### Calculated work function and net spin moment per atom for films with (111) faces

Below are 11 films with (111) faces with their work function and net spin moment per atom. All values were calculated with LDA using SIESTA. Each structure had first been relaxed with PBEsol.

```
crystal          crystal structure                     film  work function (eV)  net moment per atom (μB)
Ni2Ag3Pt3(111)                   –   9 Å, Pt at the surface               5.934                      0.16
MgTi2Ag9(111)                    –   7 Å, Ti at the surface               4.426                      0.30
TiAg3(111)              Cu3Au type                    4.7 Å               4.583                      0.33
Ti2Co3Pt15(111)                  –  11 Å, Ti at the surface               5.420                      0.39
Zn2Co3Pt15(111)                  –  11 Å, Zn at the surface               5.437                      0.40
CoPt3(111)                       –  11 Å, Co at the surface               5.655                      0.69
Fe3W(111)               Cu3Au type                    6.2 Å               5.200                      0.71
Fe2Co3Pt15(111)                  –  11 Å, Fe at the surface               5.622                      0.80
FeNi3(111)              Cu3Au type                    6.0 Å               5.106                      1.19
MnNi3(111)              Cu3Au type                    8.1 Å               4.921                      1.20
Co(111)                        fcc                   18.0 Å               5.223                      1.62
```

The work function of Ni2Ag3Pt3(111) is the largest in the table, at 5.934 eV, and that of MgTi2Ag9(111) the smallest, at 4.426 eV. Sorting by work function does not bring the net spin moment per atom into any clear order. Of the entries, 5 contain platinum. Their mean work function is 5.614 eV, compared with 4.910 eV for the others. Fe3W(111) and Co(111) have nearly the same work function (5.200 eV and 5.223 eV) but clearly different net spin moment per atom: 0.71 μB against 1.62 μB.